Band gaps, computed for crystals that contain germanium

Below you'll find the band gaps of 18 crystals that contain germanium. Everything was calculated in VASP 6.6.1 at the G0W0@r2SCAN level. Before any of this, the crystal structures were relaxed using r2SCAN. The mean atomic mass is fixed by the formula alone and isn't an output of the calculations.

\begin{tabular}{lrrr}
\hline
crystal & structure & mean atomic mass (u) & band gap (eV) \\
\hline
ZrSi2GeO8 & Pm & 29.00 & 3.6 \\
Si4Ge & C2/m & 36.99 & 1.1 \\
Li8GeSnO8 & Amm2 & 20.83 & 6.0 \\
Ag4SiGeS6 & P1 & 60.38 & 2.0 \\
Ga4SiGeSe2 & I-4 & 67.19 & 1.7 \\
ZnGeAs2 & I-42d & 71.96 & 1.1 \\
GeC & wurtzite & 42.32 & 3.3 \\
Si2GeSnO8 & Pm & 31.29 & 5.0 \\
BeCu2GeTe4 & I-4 & 89.89 & 0.6 \\
Hf3GeO8 & Cmmm & 61.34 & 2.8 \\
BeCu2GeTe3Se & P1 & 83.81 & 0.5 \\
BeCu2GeTeSe3 & P1 & 71.66 & 0.8 \\
Cu4SiGeS6 & P1 & 45.60 & 1.2 \\
BeCu2GeTe2Se2 & C2 & 77.73 & 0.6 \\
Si2GeSn3N8 & Cm & 42.64 & 2.3 \\
HfGeO4 & Cmmm & 52.52 & 3.7 \\
Ge3Se4O2 & P1 & 62.86 & 2.6 \\
HfSi2GeO8 & Pm & 36.27 & 4.3 \\
\hline
\end{tabular}

Crystals with a larger band gap mostly have a lower mean atomic mass. It doesn't hold for Hf3GeO8 compared with Si4Ge. Its band gap is larger (2.8 eV against 1.1 eV), yet its mean atomic mass, at 61.34 u, is higher than that of Si4Ge, at 36.99 u. Take the 7 crystals that contain oxygen: mean band gap 4.0 eV. The others: mean band gap 1.4 eV. Of all the crystals listed, Li8GeSnO8 comes out with the largest band gap, 6.0 eV, while BeCu2GeTe3Se has the smallest, 0.5 eV.